Using Quantum ESPRESSO with rev-vdW-DF2, we computed the lattice parameter a and minimum direct gap of 8 crystals of space group P3m1 that contain nitrogen. The table summarizes the results. Mean atomic masses come from the chemical formulas, not from the calculations.

\begin{tabular}{lrrr}
\hline
crystal & mean atomic mass (u) & a (Å) & minimum direct gap (eV) \\
\hline
CuBiNF & 76.4 & 3.3919 & 0.77 \\
AuBiNF & 109.7 & 3.4285 & 0.83 \\
BSbN2 & 40.1 & 2.8737 & 0.93 \\
AlB5P2N4 & 16.6 & 2.8764 & 0.96 \\
ScAlB2N4 & 18.7 & 2.8427 & 1.36 \\
ZnPbNCl & 80.5 & 3.5865 & 1.73 \\
GaH2N & 21.4 & 3.2109 & 3.23 \\
AlH2N & 10.8 & 3.1549 & 5.09 \\
\hline
\end{tabular}

Of all entries, ZnPbNCl has the largest lattice parameter a, at 3.5865 Å, and ScAlB2N4 the smallest, at 2.8427 Å. Looking across the table, mean atomic mass and lattice parameter a mostly move together, a higher mean atomic mass usually meaning a larger lattice parameter a. BSbN2 runs against this trend: its mean atomic mass is higher than that of AlH2N (40.1 u against 10.8 u), yet its lattice parameter a, at 2.8737 Å, is smaller than the 3.1549 Å of AlH2N. For the 3 crystals that contain boron, the mean lattice parameter a is 2.8643 Å, compared with 3.3545 Å for all other entries.